Computed minimum direct gap, maximum zone-centre phonon frequency without LO shift and minimum optical phonon frequency for crystals that contain cadmium

What the table holds is the minimum direct gap, maximum zone-centre phonon frequency without LO shift and minimum optical phonon frequency of 12 crystals that contain cadmium, and every value comes from an r2SCAN calculation run in VASP.

<table>
<tr><th>crystal</th><th>structure</th><th>minimum direct gap (eV)</th><th>max. phonon at Γ, no LO shift (cm⁻¹)</th><th>min. optical phonon at Γ (cm⁻¹)</th></tr>
<tr><td>Mg3Cd2O5</td><td>R-3m</td><td>2.378</td><td>622.5</td><td>76.4</td></tr>
<tr><td>Cd2GeO4</td><td>I-42d</td><td>1.601</td><td>744.3</td><td>60.6</td></tr>
<tr><td>Cd3TeS2</td><td>I-4m2</td><td>0.988</td><td>267.2</td><td>38.3</td></tr>
<tr><td>BaCd2Sb2</td><td>P-3m1</td><td>0.230</td><td>134.8</td><td>41.3</td></tr>
<tr><td>Cs4CdAsP</td><td>R3m</td><td>1.205</td><td>328.7</td><td>27.7</td></tr>
<tr><td>MgCdO2</td><td>R3m</td><td>1.184</td><td>576.7</td><td>87.8</td></tr>
<tr><td>CdSnSeS</td><td>R3m</td><td>0.773</td><td>197.1</td><td>51.1</td></tr>
<tr><td>MgCd3Se2S2</td><td>R3m</td><td>1.357</td><td>321.2</td><td>28.8</td></tr>
<tr><td>Cd4Se3S</td><td>P3m1</td><td>1.121</td><td>274.7</td><td>28.6</td></tr>
<tr><td>CdHgSeS</td><td>R3m</td><td>0.167</td><td>256.4</td><td>25.0</td></tr>
<tr><td>Mg2CdO3</td><td>I4/mmm</td><td>3.202</td><td>582.6</td><td>139.5</td></tr>
<tr><td>Be4CdSe3S2</td><td>I-4m2</td><td>2.669</td><td>604.1</td><td>50.2</td></tr>
</table>

There's a trend here: go to a larger minimum direct gap and the maximum zone-centre phonon frequency without LO shift tends to be higher too. One exception is Mg2CdO3 against Cd2GeO4: Mg2CdO3 has the larger minimum direct gap (3.202 eV against 1.601 eV), yet its maximum zone-centre phonon frequency without LO shift is lower, 582.6 cm⁻¹ against 744.3 cm⁻¹. If we look down the minimum direct gap column, Mg2CdO3 has the largest minimum direct gap, 3.202 eV, while CdHgSeS has the smallest minimum direct gap, 0.167 eV. Whether all of these crystals can be made is not something these calculations show, and some are known only on paper.